Below you will find 11 crystals that contain iron, each with its density of states near the Fermi level and density. These numbers were calculated, not measured: the method is LDA, and the program is VASP.

| crystal | structure | DOS within 0.2 eV of the Fermi level (states/eV per atom) | density (g/cm³) |
|---|---|---|---|
| CaFe2AsP | I4mm | 0.44 | 5.925 |
| Ti2FeS4 | C2/m | 0.52 | 4.636 |
| LiFeSeS | P3m1 | 0.56 | 4.189 |
| BaFe2S4 | I4/m | 0.60 | 4.796 |
| MnFeGe | P6_3/mmc | 0.79 | 8.925 |
| Fe3RuSn4 | R3 | 0.94 | 9.939 |
| Fe3Rh | R-3m | 1.09 | 9.638 |
| Fe2Ni2Pd5Si | P4/mmm | 1.11 | 10.343 |
| GaFe2As | P2_1 | 1.11 | 9.008 |
| MnFe2Ni3 | P4/mmm | 1.17 | 9.332 |
| Zr2HfFe | P4/mmm | 1.18 | 9.671 |

As a general tendency, the density of states near the Fermi level is higher where the density is higher. Fe3RuSn4 and MnFe2Ni3 go against this. With 9.939 g/cm³, Fe3RuSn4 has the higher density (for MnFe2Ni3 it is 9.332 g/cm³), but the density of states near the Fermi level of Fe3RuSn4, 0.94 states/eV per atom, is lower than that of MnFe2Ni3, 1.17 states/eV per atom.

Here is one more case that breaks the pattern. The density is higher for CaFe2AsP (5.925 g/cm³) than for LiFeSeS (4.189 g/cm³), yet the density of states near the Fermi level of CaFe2AsP, 0.44 states/eV per atom, is lower than the 0.56 states/eV per atom found for LiFeSeS. The density runs from 4.189 g/cm³ for LiFeSeS up to 10.343 g/cm³ for Fe2Ni2Pd5Si. The density is almost equal for MnFeGe (8.925 g/cm³) and GaFe2As (9.008 g/cm³). Their density of states near the Fermi level, however, differs clearly, with 0.79 states/eV per atom for MnFeGe and 1.11 states/eV per atom for GaFe2As.